## Table of band gaps for crystals of space group Pm that contain sulfur

For 9 crystals of space group Pm that contain sulfur I calculated the band gaps with HSE06@PBE in GPAW. The results are in the table that follows. Before these calculations, all structures had been relaxed with rev-vdW-DF2. Mean atomic mass is fixed by the formula, so it is not a result of these calculations.

```
crystal      mean atomic mass (u)  band gap (eV)
Pb4TeSeS2                  137.44           0.68
Ge4SeS3                     58.21           1.38
ZrPtSe2S2                   84.73           0.86
Pb4Te2SeS                  149.38           0.66
Pb8Te2Se3S3                140.37           0.55
Sn8Te2Se3S3                 96.12           0.71
Ge3SnAsS2Cl                 63.89           0.84
Ge8Te2Se3S3                 73.08           0.66
Ge3PbTe2SeS                 98.92           0.54
```

Of all entries, Ge4SeS3 shows the largest band gap (1.38 eV), while Ge3PbTe2SeS shows the smallest band gap (0.54 eV). Sorting the table by mean atomic mass puts most crystals in roughly the reverse order by band gap, so a higher mean atomic mass usually means a smaller band gap. Not every crystal fits. Compared with Ge3PbTe2SeS, Pb4Te2SeS has a higher mean atomic mass (149.38 u versus 98.92 u) but a larger band gap (0.66 eV versus 0.54 eV). Taking only the 6 crystals that contain tellurium, I get a mean band gap of 0.63 eV, compared with 1.03 eV for all other entries.